# Computed volume per atom and band gap for crystals of space group Fm-3m

With PBE in VASP 6.6.1, the volume per atom and band gap were calculated for 19 crystals of space group Fm-3m, and the table collects the results.

```
crystal    volume per atom (Å³)  band gap (eV)
AlFe6SbN2                  11.5           0.00
MnPd6O8                    12.0           0.00
Ca2SbPS6                   22.3           0.00
BaWF6                      24.0           0.00
Au3W                       17.3           0.00
Sr2SnPbO6                  14.8           0.00
Ta2Co21B6                   9.9           0.00
FeCo3                      11.2           0.00
Cs2GaCuI6                  38.8           0.00
K2TaCl6                    28.5           0.00
TiTl2AgF6                  18.5           0.00
GaPb3                      29.4           0.00
TaFePb2O6                  13.2           0.27
BaSn2PbO6                  14.4           0.68
K2AlAgCl6                  26.0           2.19
Ag2SiF6                    13.5           2.37
Sr2ZnWO6                   13.0           2.94
BaSrZr2O6                  14.8           3.23
Cs3BiCl6                   43.1           3.95
```

Across these crystals, the band gap gives no clear indication of the volume per atom.